# A comparison of density and mean nearest-neighbour distance for elemental crystals

In the following table I have gathered the density and mean nearest-neighbour distance of 15 elemental crystals, which were obtained from SCAN calculations carried out in GPAW 26.7.0.

```
crystal	density (g/cm³)	mean nearest-neighbour distance (Å)
Li (bcc)	0.55	3.01
K (bcc)	0.90	4.55
Si (P6_3/mmc)	2.32	2.35
Si (diamond)	2.33	2.35
Al (P6_3/mmc)	2.76	2.82
Si (I4_1/amd)	3.10	2.46
C (diamond)	3.56	1.54
Y (R-3m)	4.49	3.55
Ti (hcp)	4.63	2.86
Ti (P6/mmm)	4.70	2.69
Ge (diamond)	5.29	2.46
Sn (diamond)	5.65	2.83
Te (P3_221)	6.32	2.86
Sb (Pm-3m)	6.98	3.07
Mo (bcc)	10.23	2.72
```

At 4.55 Å, the mean nearest-neighbour distance of K is the largest in the table, whereas C has the smallest mean nearest-neighbour distance, with 1.54 Å. Comparing the mean nearest-neighbour distance with the density, no clear relation between the two can be seen for these crystals. Although the mean nearest-neighbour distance of Ti (P6/mmm) (2.69 Å) is almost equal to that of Mo (2.72 Å), the two crystals differ clearly in density, with 4.70 g/cm³ and 10.23 g/cm³.